## Table of density and volume per atom: crystals of two elements

This table collects 9 crystals of two elements. Their density and volume per atom were calculated with VASP at the PBE level. Mean atomic masses are taken from the formulas and are not part of the calculated output.

```
crystal	density (g/cm³)	volume per atom (Å³)	mean atomic mass (u)
SeS (zinc blende)	3.31	27.9	56
GaB5 (P6/mmm)	4.09	8.4	21
GaP (P4/nmm)	4.28	19.5	50
CdF2 (P6_3/mmc)	5.14	16.2	50
HfO2 (Cm)	6.81	17.1	70
CsBi3 (Cu3Au type)	8.74	36.1	190
HfB2 (R-3m)	9.43	11.7	67
Tl3Cu (Cu3Au type)	10.71	26.2	169
MgRe (WC type)	10.90	16.0	105
```

- As a rule of thumb for this set, the higher the density, the higher the mean atomic mass, with some exceptions.
- An example that goes the other way: the density of MgRe (10.90 g/cm³) is higher than that of CsBi3 (8.74 g/cm³), and still MgRe has a lower mean atomic mass, 105 u compared with 190 u.
- The density of CsBi3 is lower than that of MgRe even though its atoms are heavier. The reason is the volume per atom, which is 36.1 Å³ for CsBi3 and 16.0 Å³ for MgRe.
- The highest density in this set belongs to MgRe (10.90 g/cm³). The lowest belongs to SeS (3.31 g/cm³).

PBE usually gives volumes slightly larger than measured, so the densities here are likely slightly too low.